### Summary of calculated elastic constant C12, elastic constant C33 and minimum optical phonon frequency in crystals of three elements

For 8 crystals of three elements, the table gives the elastic constant C12, elastic constant C33 and minimum optical phonon frequency. These are calculated values, obtained with PET-OMat-S in UPET.

<table>
<tr><th>crystal</th><th>structure</th><th>C12 (GPa)</th><th>C33 (GPa)</th><th>min. optical phonon at Γ (cm⁻¹)</th></tr>
<tr><td>Hf5SiN8</td><td>R-3m</td><td>138.1</td><td>328.9</td><td>−53.44</td></tr>
<tr><td>HfTiSi</td><td>P4/nmm</td><td>127.8</td><td>260.0</td><td>98.39</td></tr>
<tr><td>Nb2RuC</td><td>P6_3/mmc</td><td>141.8</td><td>409.6</td><td>50.65</td></tr>
<tr><td>Ru6SiGe2</td><td>P-6</td><td>210.5</td><td>323.7</td><td>59.12</td></tr>
<tr><td>Ba2CuSe3</td><td>P-6</td><td>49.1</td><td>62.2</td><td>16.24</td></tr>
<tr><td>Cu2AuSn</td><td>P-6m2</td><td>100.6</td><td>134.6</td><td>83.78</td></tr>
<tr><td>Hf2RuN3</td><td>I4/mmm</td><td>197.8</td><td>453.3</td><td>63.07</td></tr>
<tr><td>Nb3AlCu2</td><td>P4/mmm</td><td>118.8</td><td>198.7</td><td>89.42</td></tr>
</table>

There is a tendency for the elastic constant C33 and the elastic constant C12 to rise together, so a higher elastic constant C33 usually comes with a higher elastic constant C12. The trend does not hold for Nb2RuC and Ru6SiGe2. With 409.6 GPa against 323.7 GPa, Nb2RuC has the higher elastic constant C33, and still its elastic constant C12, at 141.8 GPa, is lower than that of Ru6SiGe2, at 210.5 GPa. The elastic constant C12 spans from 49.1 GPa for Ba2CuSe3 to 210.5 GPa for Ru6SiGe2. Negative values in the frequency table below are how imaginary phonon frequencies are listed. Where one appears, the structure is not stable as given.